**Calculated density and mean nearest-neighbour distance of crystals that contain palladium**

Listed below are the density and mean nearest-neighbour distance of 8 crystals that contain palladium. All values were calculated at the CHGNet 0.3.0 level, with the chgnet package used throughout.

```
crystal,structure,density (g/cm³),mean nearest-neighbour distance (Å)
MnPdTe2,P-3m1,7.707,2.8203
PdTe2,CdI2 type,7.869,2.7270
Fe3PdN,Pm-3m,8.377,2.0847
InFeAgPd,F-43m,9.536,2.7922
AlPd,CsCl type,7.607,2.6644
Be5Pd,F-43m,4.637,2.2436
CaPdF4,I4/mcm,4.374,2.0831
AgPd,P4/mmm,10.718,2.8562
```

Crystals with a higher density tend to have a larger mean nearest-neighbour distance as well. A departure from this tendency is seen for Fe3PdN and MnPdTe2. Although the density of Fe3PdN (8.377 g/cm³) is higher than that of MnPdTe2 (7.707 g/cm³), its mean nearest-neighbour distance is smaller, at 2.0847 Å against 2.8203 Å. The density ranges from 4.374 g/cm³ for CaPdF4 to 10.718 g/cm³ for AgPd.